Films that contain silicon and their work function and density of states near the Fermi level

I calculated the work function and density of states near the Fermi level of 7 films that contain silicon with LDA, running Quantum ESPRESSO 7.5, and set out the values in the table below.

| crystal | crystal structure | film | work function (eV) | DOS within 0.2 eV of the Fermi level (states/eV per atom) |
|---|---|---|---|---|
| Pt2SiGe(100) | Pmn2_1 | 3.6 Å | 5.046 | 0.51 |
| TiSi2(010) | – | 8 Å, Si at the surface | 4.748 | 0.54 |
| Hf2Si(101) | – | 10 Å, Si at the surface | 3.735 | 0.65 |
| Nb2V3Si10(001) | – | 10 Å, Nb at the surface | 3.969 | 0.64 |
| BaSi2(11-20) | P6/mmm | 4.1 Å | 3.534 | 0.39 |
| Hf10Ga2Si3(101) | – | 10 Å, Ga at the surface | 3.923 | 0.79 |
| SrCaSi2(100) | – | 9 Å, Ca at the surface | 3.598 | 0.76 |

I have looked for a pattern linking density of states near the Fermi level and work function in these data and found none that is clear. The density of states near the Fermi level ranges from 0.39 states/eV per atom for BaSi2(11-20) to 0.79 states/eV per atom for Hf10Ga2Si3(101).